Below, 11 crystals of space group P-4m2 are listed together with their density and volume per atom, which were obtained from PBE+D4 calculations in CP2K. It should be kept in mind that the mean atomic mass is given by the formula alone.

| crystal | density (g/cm³) | mean atomic mass (u) | volume per atom (Å³) |
|---|---|---|---|
| Hg2TeSe | 7.73 | 151.9 | 32.658 |
| Ga2SbAs | 5.40 | 84.0 | 25.862 |
| In2SbAs | 5.53 | 106.6 | 31.999 |
| Al2SbAs | 4.01 | 62.7 | 25.930 |
| B2SbAs | 5.76 | 54.6 | 15.744 |
| Rb3K3Ag2O2 | 3.10 | 62.1 | 33.287 |
| ZnCdTe2 | 5.66 | 108.2 | 31.739 |
| MgZnO2 | 4.13 | 30.4 | 12.223 |
| HgCdTe2 | 6.66 | 142.1 | 35.402 |
| ZnCdSe2 | 5.40 | 83.9 | 25.795 |
| B2SbP | 5.03 | 43.6 | 14.379 |

For Hg2TeSe a density of 7.73 g/cm³ was obtained, the highest in the set, and for Rb3K3Ag2O2 one of 3.10 g/cm³, the lowest. Where the density is higher, the mean atomic mass is mostly higher too. An exception is found in B2SbAs and Ga2SbAs: the density of B2SbAs is higher (5.76 g/cm³ against 5.40 g/cm³), yet its mean atomic mass is lower (54.6 u against 84.0 u). Heavier atoms are found in Ga2SbAs than in B2SbAs, yet Ga2SbAs is the less dense. Density equals the mean atomic mass divided by the volume per atom, and the volume per atom of Ga2SbAs, 25.862 Å³, is sufficiently larger than that of B2SbAs, 15.744 Å³, to explain this.